Crystals that contain arsenic: Poisson's ratio and shear modulus

The table below lists the Poisson's ratio and shear modulus of 14 crystals that contain arsenic, calculated with PET-MAD-S 1.6 in UPET 0.3.1.

```
crystal       structure  Poisson's ratio  shear modulus (GPa)
Ga2InB2As5        I-4m2            0.235                   53
TaNbAsP              Pm            0.247                  100
AlGa2SbAs2        I-4m2            0.247                   38
AlGa2As2P            P1            0.248                   42
TaNb3As2P2         Pmm2            0.253                   96
Al5Sb2As3            Cm            0.256                   35
TaNb3As3P            P1            0.259                   91
Ga6AsN5            P31m            0.263                   89
InBAsP              R3m            0.285                   38
HgSiSbAs     I2_12_12_1            0.296                   27
AlIn2SbAs2         P3m1            0.298                   25
In10Sb3As6P          P1            0.303                   24
MgIn2SnAs4           P1            0.309                   23
Mg3SbAs            P2/m            0.328                   19
```

Among the entries, Mg3SbAs has the highest Poisson's ratio, at 0.328, and Ga2InB2As5 has the lowest Poisson's ratio, at 0.235. Ordering the crystals by Poisson's ratio shows that the shear modulus mostly runs the other way. Those with a higher Poisson's ratio usually have a lower shear modulus. Against this tendency, TaNb3As3P has a higher Poisson's ratio than AlGa2SbAs2 (0.259 and 0.247) but a higher shear modulus (91 GPa and 38 GPa). A comparison of group means shows that the 4 crystals that contain gallium average 0.248 in Poisson's ratio, and the others 0.283. The crystals TaNbAsP and AlGa2As2P have nearly the same Poisson's ratio (0.247 and 0.248) but clearly different values of shear modulus (100 GPa and 42 GPa).